Listed here are 9 single layers that contain bromine with their electron affinity, ionisation energy and net spin moment per atom, as calculated with rev-vdW-DF2 in VASP 6.6.1.

<table>
<tr><th>crystal</th><th>electron affinity (eV)</th><th>ionisation energy (eV)</th><th>net moment per atom (μB)</th></tr>
<tr><td>Cu2ReBr6</td><td>5.420</td><td>5.8</td><td>0.333</td></tr>
<tr><td>CdNi2Br6</td><td>5.486</td><td>6.3</td><td>0.444</td></tr>
<tr><td>CoBr2</td><td>5.973</td><td>6.1</td><td>1.000</td></tr>
<tr><td>NiSnBr6</td><td>5.404</td><td>6.5</td><td>0.250</td></tr>
<tr><td>FeBr3</td><td>6.517</td><td>6.6</td><td>1.249</td></tr>
<tr><td>CrBr3</td><td>4.846</td><td>6.4</td><td>0.750</td></tr>
<tr><td>CrGaS2Br2</td><td>5.636</td><td>6.1</td><td>0.500</td></tr>
<tr><td>CrCoS2Br2</td><td>5.744</td><td>5.9</td><td>0.501</td></tr>
<tr><td>CrFeBr6</td><td>6.366</td><td>6.5</td><td>1.000</td></tr>
</table>

A larger net spin moment per atom mostly goes with a larger electron affinity in this table. CrBr3 has a larger net spin moment per atom than CdNi2Br6 (0.750 μB against 0.444 μB), yet its electron affinity is smaller: 4.846 eV against 5.486 eV. I find the largest net spin moment per atom for FeBr3 and the smallest for NiSnBr6, at 1.249 μB and 0.250 μB respectively.